All entries in the table below, the volume per atom and formation energy of 12 crystals that contain yttrium, are results of calculations with LDA performed in CP2K 2026.2.

```
crystal       structure  volume per atom (Å³)  formation energy (eV/atom)
LaYSe3             P3m1                 26.79                      −1.863
Y2GaInSe6         P-6m2                 26.26                      −1.067
YInMoSnS8         I-4m2                 24.09                      −0.685
YP            rock salt                 21.36                      −1.751
Y2AlGa3In2N8         Pm                 13.55                      −0.912
YSc2N3             C2/m                 11.95                      −2.266
Y2ScAlN4           C2/m                 11.77                      −1.916
YSc5N6            P-3m1                 11.37                      −2.339
YAlO3          P6_3/mmc                 11.35                      −3.608
YScGa2N4             Cm                 11.16                      −1.228
YScGa2N4           P2/m                 10.83                      −1.233
YAl5N6            P-3m1                  9.01                      −1.582
```

The volume per atom does not follow the formation energy in any recognisable way across this set. Of the crystals in the table, LaYSe3 has the largest volume per atom, at 26.79 Å³, and YAl5N6 the smallest, at 9.01 Å³. LDA usually gives volumes slightly smaller than measured ones, and therefore densities that are slightly too high.